Mean nearest-neighbour distance, maximum atomic spin moment and lattice parameter b of crystals of space group Pm that contain sulfur: calculated values

This exercise uses calculated data for 7 crystals of space group Pm that contain sulfur. The table gives mean nearest-neighbour distance, maximum atomic spin moment and lattice parameter b, obtained with PBE+D3(BJ) in VASP.

| crystal | mean nearest-neighbour distance (Å) | max. spin moment of an atom (μB) | b (Å) |
|---|---|---|---|
| VPtSe2S2 | 2.378 | 1.054 | 3.500 |
| VGaSe2S2 | 2.388 | 0.330 | 3.299 |
| V2W2SeS7 | 2.384 | 0.682 | 3.164 |
| TiVSe3S | 2.431 | 0.899 | 3.355 |
| VPtSe3S | 2.421 | 1.083 | 3.553 |
| Re2W2Te3SeS4 | 2.480 | 0.256 | 3.296 |
| ReWTe2S2 | 2.495 | 0.215 | 3.249 |

A tendency appears when we sort by the lattice parameter b. As the lattice parameter b becomes larger, the maximum atomic spin moment mostly becomes larger. An exception to the trend: Re2W2Te3SeS4 has a larger lattice parameter b than V2W2SeS7 (3.296 Å against 3.164 Å), but a smaller maximum atomic spin moment (0.256 μB against 0.682 μB). Of the crystals in the table, 3 contain tungsten. Their average maximum atomic spin moment is 0.384 μB. For the remaining crystals the average is 0.842 μB. We should keep one limit in mind. The calculations say nothing about whether each crystal can be made. Some are purely theoretical.